# Calculated change in volume per atom and gap between filled and empty levels of aluminium-doped crystals that contain arsenic

For 7 aluminium-doped crystals that contain arsenic, the change in volume per atom and gap between filled and empty levels were calculated with PBEsol, using GPAW. The results are given in the table below.

```
crystal   crystal structure                      defect  change in volume (%)  gap between filled and empty levels (eV)
ZnCdAsI                 R3m  Al-doped, cell of 28 atoms                  0.56                                      0.00
Ga3InAs4               Amm2  Al-doped, cell of 32 atoms                 −0.12                                      0.02
Ge3As4                I-43d  Al-doped, cell of 28 atoms                 −1.57                                      0.00
GaBAs2                  R3m  Al-doped, cell of 28 atoms                 −0.01                                      0.30
Ga2InAs3               Pmm2  Al-doped, cell of 24 atoms                 −0.29                                      0.08
Ga5SbAs4                R3m  Al-doped, cell of 30 atoms                 −0.02                                      0.00
Ga5InAs6               Pmm2  Al-doped, cell of 24 atoms                 −0.01                                      0.23
```

In this set of crystals, the gap between filled and empty levels does not follow the change in volume per atom in any recognizable way.